Computed mean nearest-neighbour distance and minimum direct gap for films with (100) faces that contain oxygen

The mean nearest-neighbour distance and minimum direct gap of 11 films with (100) faces that contain oxygen fill the table below. None of these numbers is measured. VASP computes them all with PBEsol.

```
crystal            crystal structure                    film  mean nearest-neighbour distance (Å)  minimum direct gap (eV)
LaBiSe2O(100)                 P4/nmm                   8.2 Å                                 2.51                    0.731
AgBiTeO(100)                  P4/nmm                   4.1 Å                                 2.41                    0.760
La2Zn2SbAsO2(100)                  –  8 Å, As at the surface                                 2.39                    0.732
SnO2(100)                       Pbcn                   7.1 Å                                 2.01                    1.457
NbNO(100)                     I4_1md                   3.9 Å                                 1.92                    1.971
BaSeO3(100)                   P2_1/m                   8.9 Å                                 1.90                    3.927
ZrTiO4(100)                    I-4m2                   5.8 Å                                 1.89                    2.783
TiO2(100)                          –  14 Å, O at the surface                                 1.87                    2.154
SiO2(100)                     rutile                  12.6 Å                                 1.75                    4.665
SnSiO4(100)                      I-4                   7.9 Å                                 1.68                    3.085
GaNO4(100)                       I-4                   6.8 Å                                 1.43                    2.455
```

The table shows an opposing tendency: a larger mean nearest-neighbour distance usually goes with a smaller minimum direct gap. Compare BaSeO3(100) with GaNO4(100). The mean nearest-neighbour distance is larger for BaSeO3(100), 1.90 Å against 1.43 Å, and still the minimum direct gap of BaSeO3(100) is larger: 3.927 eV against 2.455 eV. Similar mean nearest-neighbour distances do not guarantee similar minimum direct gaps. BaSeO3(100) has 1.90 Å and 3.927 eV, while TiO2(100) has 1.87 Å and 2.154 eV. SiO2(100) has the largest minimum direct gap in the table, 4.665 eV, while LaBiSe2O(100) has the smallest, 0.731 eV.